VASP 6.6.1 calculations with PBEsol give the density and mean nearest-neighbour distance listed here for 12 crystals that contain niobium. Unlike the other columns, mean atomic mass needs no calculation beyond the formula.

| crystal | mean atomic mass (u) | density (g/cm³) | mean nearest-neighbour distance (Å) |
|---|---|---|---|
| Hf3Nb3CN5 (P4mm) | 75 | 11.238 | 2.20 |
| Nb6InPb (Pm-3) | 110 | 9.918 | 2.71 |
| Zr4TaNbMo2N8 (Fmm2) | 59 | 9.003 | 2.19 |
| HfNbO4 (P4/mmm) | 56 | 8.997 | 2.15 |
| Nb3Co (Pm-3n) | 84 | 8.902 | 2.58 |
| HfNbP2 (P6_3mc) | 83 | 8.295 | 2.51 |
| BaZrNbPbO6 (Pmmm) | 62 | 7.446 | 2.20 |
| NbVCN (Pm) | 42 | 7.162 | 2.13 |
| Ba2NbAlO6 (P4/mmm) | 49 | 6.366 | 2.13 |
| Nb2VMoO8 (Pm) | 38 | 5.792 | 1.97 |
| K3Nb3B2O12 (P31m) | 30 | 3.844 | 1.81 |
| Li2NbSbS6 (R-3) | 42 | 3.619 | 2.44 |

The largest mean nearest-neighbour distance belongs to Nb6InPb (2.71 Å), the smallest to K3Nb3B2O12 (1.81 Å). The mean atomic mass and the mean nearest-neighbour distance tend to rise together: a higher mean atomic mass mostly comes with a larger mean nearest-neighbour distance. The trend fails for Zr4TaNbMo2N8 against Li2NbSbS6. Mean atomic mass: 59 u and 42 u. Mean nearest-neighbour distance: 2.19 Å and 2.44 Å. So Zr4TaNbMo2N8 has the higher mean atomic mass, yet its mean nearest-neighbour distance is smaller.